The table lists the elastic constant C44 and shear modulus of 19 crystals that contain lithium, calculated with PET-OMAD-S in UPET 0.3.1.

```
crystal         structure  C44 (GPa)  shear modulus (GPa)
Li2O         antifluorite       56.6                   69
Li2HfMoO6              R3       69.5                   68
LiAlGe       half-Heusler       48.2                   44
LiZn2Rh           Heusler       75.7                   35
Li2AgGe             F-43m       57.6                   29
Li2InRh             F-43m       46.3                   25
LiMgSb       half-Heusler       28.0                   25
LiZnCu2           Heusler       70.3                   23
LiCd2Pt           Heusler       55.6                   23
Li2InCd             F-43m       42.5                   21
Li2InPd             F-43m       36.9                   19
Li4SnO4              I4/m        5.9                   17
Li2CdIr             F-43m       45.9                   16
LiLaAg2            P4/mmm       20.1                   15
CaLiY6              P-6m2       13.4                   15
NaLiTe             P4/nmm       14.8                   15
SrLi4Se2Br2        P4/mmm        3.8                    8
Li6WSiSe8           P-42m        0.7                    3
Li3VTe4             P-43m        0.4                    2
```

Across the table, a higher elastic constant C44 and a higher shear modulus generally occur together. Compared with LiAlGe, LiZnCu2 has a higher elastic constant C44 (70.3 GPa versus 48.2 GPa) and yet a lower shear modulus (23 GPa versus 44 GPa).